The table lists the Poisson's ratio, mean nearest-neighbour distance and transverse speed of sound of 12 crystals of space group P3m1. All values were calculated with Stillinger-Weber in LAMMPS.

```
crystal      Poisson's ratio  mean nearest-neighbour distance (Å)  transverse speed of sound (km/s)
Cd4TeSe3                0.27                                2.637                               2.2
Zn2Cd4TeS5              0.28                                2.463                               2.8
Zn2CdTeSe2              0.30                                2.529                               2.2
Hg6Te3Se2S              0.35                                2.652                               1.4
Hg6Te2Se3S              0.35                                2.637                               1.4
Cd3HgTeSe3              0.29                                2.641                               1.9
Cd3SeS2                 0.23                                2.539                               2.7
Zn4SeS3                 0.35                                2.356                               2.5
Cd4SeS3                 0.23                                2.535                               2.8
Zn5CdTe3Se3             0.32                                2.530                               2.2
Zn6Te3Se2S              0.32                                2.497                               2.5
Cd2HgS3                 0.27                                2.528                               2.5
```

Of all entries, Hg6Te3Se2S has the largest mean nearest-neighbour distance: 2.652 Å. At the other end is Zn4SeS3, with 2.356 Å. In most cases a larger mean nearest-neighbour distance goes with a lower transverse speed of sound. This is a tendency, not a law.

An exception: Cd4SeS3 has a larger mean nearest-neighbour distance than Zn4SeS3 (2.535 Å against 2.356 Å). Its transverse speed of sound is higher all the same (2.8 km/s against 2.5 km/s). Cd3SeS2 and Zn2CdTeSe2 form a further exception. With 2.539 Å, Cd3SeS2 has a larger mean nearest-neighbour distance than Zn2CdTeSe2 with 2.529 Å. But the transverse speed of sound of Cd3SeS2 is higher: 2.7 km/s for Cd3SeS2, 2.2 km/s for Zn2CdTeSe2.